Using VASP 6.6.1 with RPBE, we calculated the volume per atom, minimum direct gap and maximum zone-centre phonon frequency without LO shift of 10 crystals of three elements, and the results are collected in the table. Unlike the other columns, the mean atomic mass comes directly from the formula, not from calculation.

```json
[
  {"crystal": "MgSiN2", "structure": "P3m1", "volume per atom (Å³)": 11.314, "minimum direct gap (eV)": 1.4, "mean atomic mass (u)": 20.10, "max. phonon at Γ, no LO shift (cm⁻¹)": 1015},
  {"crystal": "Ge2SnO6", "structure": "C222", "volume per atom (Å³)": 19.130, "minimum direct gap (eV)": 2.3, "mean atomic mass (u)": 40.00, "max. phonon at Γ, no LO shift (cm⁻¹)": 948},
  {"crystal": "BaHCl", "structure": "P4/nmm", "volume per atom (Å³)": 25.045, "minimum direct gap (eV)": 3.8, "mean atomic mass (u)": 57.93, "max. phonon at Γ, no LO shift (cm⁻¹)": 832},
  {"crystal": "VGaC2", "structure": "P6_3mc", "volume per atom (Å³)": 12.427, "minimum direct gap (eV)": 1.1, "mean atomic mass (u)": 36.17, "max. phonon at Γ, no LO shift (cm⁻¹)": 803},
  {"crystal": "TaGaC2", "structure": "P6_3mc", "volume per atom (Å³)": 13.860, "minimum direct gap (eV)": 1.4, "mean atomic mass (u)": 68.67, "max. phonon at Γ, no LO shift (cm⁻¹)": 775},
  {"crystal": "ScInN2", "structure": "R-3m", "volume per atom (Å³)": 12.569, "minimum direct gap (eV)": 2.2, "mean atomic mass (u)": 46.95, "max. phonon at Γ, no LO shift (cm⁻¹)": 552},
  {"crystal": "Al2SbP", "structure": "R3m", "volume per atom (Å³)": 25.806, "minimum direct gap (eV)": 0.4, "mean atomic mass (u)": 51.67, "max. phonon at Γ, no LO shift (cm⁻¹)": 398},
  {"crystal": "GaAlAs2", "structure": "P-4m2", "volume per atom (Å³)": 24.274, "minimum direct gap (eV)": 0.8, "mean atomic mass (u)": 61.64, "max. phonon at Γ, no LO shift (cm⁻¹)": 352},
  {"crystal": "Mg3ZnS4", "structure": "Pm-3m", "volume per atom (Å³)": 18.048, "minimum direct gap (eV)": 0.4, "mean atomic mass (u)": 33.32, "max. phonon at Γ, no LO shift (cm⁻¹)": 286},
  {"crystal": "HgPbSe2", "structure": "P3m1", "volume per atom (Å³)": 37.308, "minimum direct gap (eV)": 0.5, "mean atomic mass (u)": 141.43, "max. phonon at Γ, no LO shift (cm⁻¹)": 146}
]
```

Sorting by minimum direct gap shows a tendency: the larger the minimum direct gap, the higher the maximum zone-centre phonon frequency without LO shift, with some departures. Consider BaHCl and MgSiN2. Although the minimum direct gap of BaHCl is larger (3.8 eV against 1.4 eV), its maximum zone-centre phonon frequency without LO shift is lower: 832 cm⁻¹ against 1015 cm⁻¹.

ScInN2 is another exception: its minimum direct gap is larger than that of VGaC2 (2.2 eV vs. 1.1 eV), yet its maximum zone-centre phonon frequency without LO shift is lower (552 cm⁻¹ vs. 803 cm⁻¹). Among all entries, MgSiN2 shows the highest maximum zone-centre phonon frequency without LO shift (1015 cm⁻¹) and HgPbSe2 the lowest (146 cm⁻¹).